Below are defect formation energy, outward shift of the neighbours and maximum atomic spin moment of 9 oxygen vacancies. None of the values is measured. They were computed in the unnamed code with PBE.

| crystal | crystal structure | defect | defect formation energy (eV) | mean outward shift of neighbours (Å) | max. spin moment of an atom (μB) |
|---|---|---|---|---|---|
| BiVO4 | Pbcn | O vacancy (2-fold site), cell of 47 atoms | 4.2 | 0.15 | 0.638 |
| Ti3WO8 | Cmmm | O vacancy (site 2 of 3), cell of 23 atoms | 5.5 | 0.20 | 0.351 |
| Mn5O8 | C2/m | O vacancy (site 2 of 3), cell of 25 atoms | 0.9 | 0.06 | 3.595 |
| NaCo5O3F5 | Cm | O vacancy (site 3 of 3), cell of 27 atoms | 3.1 | -0.10 | 2.471 |
| VMnO4 | Pmn2_1 | O vacancy (next to 2 Mn and 1 V), cell of 23 atoms | 2.7 | 0.11 | 2.789 |
| LiCo2O4 | P2/m | O vacancy (5-fold site), cell of 27 atoms | 2.6 | 0.07 | 0.436 |
| Ba2NaOsO6 | Fm-3m | O vacancy, cell of 29 atoms | 2.7 | 0.17 | 0.642 |
| Zr4HfO10 | I4/m | O vacancy (next to 4 Zr), cell of 44 atoms | 5.7 | 0.18 | 0.103 |
| MnO | R-3m | O vacancy, cell of 27 atoms | 1.4 | -0.10 | 4.038 |

The trend is negative. A higher defect formation energy usually comes with a smaller maximum atomic spin moment. The O vacancy in NaCo5O3F5 and the O vacancy in LiCo2O4 form an exception. The O vacancy in NaCo5O3F5 has a higher defect formation energy (3.1 eV against 2.6 eV). Its maximum atomic spin moment is larger all the same (2.471 μB against 0.436 μB). At the top of the defect formation energy range is the O vacancy in Zr4HfO10, with 5.7 eV. At the bottom is the O vacancy in Mn5O8, with 0.9 eV. The defects carry no charge. The energies assume atoms are exchanged with the pure elements.